This covers 10 crystals that contain niobium. For each one the table gives maximum zone-centre phonon frequency without LO shift, volume per atom and density, calculated with SevenNet-l3i5 in SevenNet.

```json
[
  {"crystal": "TaNbAl2O8 (I-4)", "max. phonon at Γ, no LO shift (cm⁻¹)": 779.1, "volume per atom (Å³)": 9.934, "density (g/cm³)": 6.3},
  {"crystal": "TaNbAg2O6 (Fm-3m)", "max. phonon at Γ, no LO shift (cm⁻¹)": 921.4, "volume per atom (Å³)": 12.901, "density (g/cm³)": 7.5},
  {"crystal": "YNbGe2O8 (I-4)", "max. phonon at Γ, no LO shift (cm⁻¹)": 742.8, "volume per atom (Å³)": 11.005, "density (g/cm³)": 5.7},
  {"crystal": "LaMg2NbO6 (Fm-3m)", "max. phonon at Γ, no LO shift (cm⁻¹)": 821.0, "volume per atom (Å³)": 15.858, "density (g/cm³)": 3.9},
  {"crystal": "YNbO4 (Cmmm)", "max. phonon at Γ, no LO shift (cm⁻¹)": 761.9, "volume per atom (Å³)": 13.787, "density (g/cm³)": 4.9},
  {"crystal": "Nb2NiPtSi2 (P2_1/m)", "max. phonon at Γ, no LO shift (cm⁻¹)": 394.5, "volume per atom (Å³)": 14.559, "density (g/cm³)": 9.4},
  {"crystal": "HfNbPb2O6 (I4/m)", "max. phonon at Γ, no LO shift (cm⁻¹)": 709.0, "volume per atom (Å³)": 14.028, "density (g/cm³)": 9.3},
  {"crystal": "BaZrNbSnO6 (F-43m)", "max. phonon at Γ, no LO shift (cm⁻¹)": 744.9, "volume per atom (Å³)": 14.566, "density (g/cm³)": 6.1},
  {"crystal": "TiTa2Nb5C4 (P3m1)", "max. phonon at Γ, no LO shift (cm⁻¹)": 645.1, "volume per atom (Å³)": 14.133, "density (g/cm³)": 9.0},
  {"crystal": "Mg2NbAlO6 (Fm-3m)", "max. phonon at Γ, no LO shift (cm⁻¹)": 954.6, "volume per atom (Å³)": 11.191, "density (g/cm³)": 3.9}
]
```

The maximum zone-centre phonon frequency without LO shift ranges from 394.5 cm⁻¹ for Nb2NiPtSi2 to 954.6 cm⁻¹ for Mg2NbAlO6. Maximum zone-centre phonon frequency without LO shift and density tend to go opposite ways. Where the maximum zone-centre phonon frequency without LO shift is higher, the density is usually lower. YNbGe2O8 and TaNbAg2O6 are a counterexample. With 921.4 cm⁻¹ against 742.8 cm⁻¹, TaNbAg2O6 has the higher maximum zone-centre phonon frequency without LO shift. But its density is higher: 7.5 g/cm³, against 5.7 g/cm³ for YNbGe2O8.